This section collects the density and minimum direct gap of 9 crystals that contain germanium. Every value was obtained from PBEsol calculations carried out in VASP.

| crystal | density (g/cm³) | minimum direct gap (eV) |
|---|---|---|
| Ge5Te2Se2S (Cm) | 5.8 | 0.294 |
| ZrSi3Ge2N8 (Cc) | 4.2 | 2.918 |
| Mg3ZnSi2Ge2N8 (P1) | 4.2 | 3.303 |
| GeO2 (C222_1) | 3.5 | 3.464 |
| Ge5Sn (P2_1) | 6.1 | 0.224 |
| Zn2GePbO6 (R3) | 7.7 | 0.321 |
| GeO2 (I4_1/amd) | 5.5 | 2.905 |
| MgTi2GeO6 (R3) | 4.4 | 1.941 |
| HfTiGe2O6 (P4/mmm) | 6.3 | 1.644 |

Of the crystals listed, GeO2 (C222_1) has the largest minimum direct gap (3.464 eV), while the smallest minimum direct gap belongs to Ge5Sn (0.224 eV). Sorting the crystals by minimum direct gap reveals a general tendency for the density to be lower where the minimum direct gap is larger. Comparing Zn2GePbO6 with Ge5Sn shows a departure from the tendency: Zn2GePbO6 has the larger minimum direct gap (0.321 eV versus 0.224 eV) but the higher density (7.7 g/cm³ versus 6.1 g/cm³). The same kind of departure appears for HfTiGe2O6 and Ge5Te2Se2S. The minimum direct gap is larger for HfTiGe2O6 than for Ge5Te2Se2S (1.644 eV and 0.294 eV), and yet the density of HfTiGe2O6 is higher (6.3 g/cm³, compared with 5.8 g/cm³).